Table of calculated maximum atomic spin moment and gap between filled and empty levels: point defects in crystals that contain chlorine

The table lists the maximum atomic spin moment and gap between filled and empty levels of 6 point defects in crystals that contain chlorine, calculated with HSE03 in VASP 6.6.1. Before these calculations, we relax all crystal structures with PBEsol.

<table>
<tr><th>crystal</th><th>crystal structure</th><th>defect</th><th>max. spin moment of an atom (μB)</th><th>gap between filled and empty levels (eV)</th></tr>
<tr><td>Li6MgCl8</td><td>Fm-3m</td><td>Cl vacancy (6-fold site), cell of 29 atoms</td><td>0.0</td><td>0.780</td></tr>
<tr><td>MgCdCl4</td><td>–</td><td>Mg vacancy, sheet, cell of 23 atoms</td><td>0.2</td><td>0.290</td></tr>
<tr><td>LuYCl6</td><td>–</td><td>Te-doped, sheet, cell of 32 atoms</td><td>0.5</td><td>1.662</td></tr>
<tr><td>Cs2NaScCl6</td><td>Fm-3m</td><td>Ti-doped, cell of 40 atoms</td><td>0.9</td><td>2.485</td></tr>
<tr><td>RbKTiCl6</td><td>F-43m</td><td>V-doped, cell of 36 atoms</td><td>1.0</td><td>2.210</td></tr>
<tr><td>CoCl2</td><td>–</td><td>14.3% Li, sheet</td><td>2.7</td><td>0.148</td></tr>
</table>

In this table, the maximum atomic spin moment and the gap between filled and empty levels show no clear relation. Of all entries, Ti-doped Cs2NaScCl6 reaches the largest gap between filled and empty levels (2.485 eV), while CoCl2 with 14.3% Li shows the smallest (0.148 eV).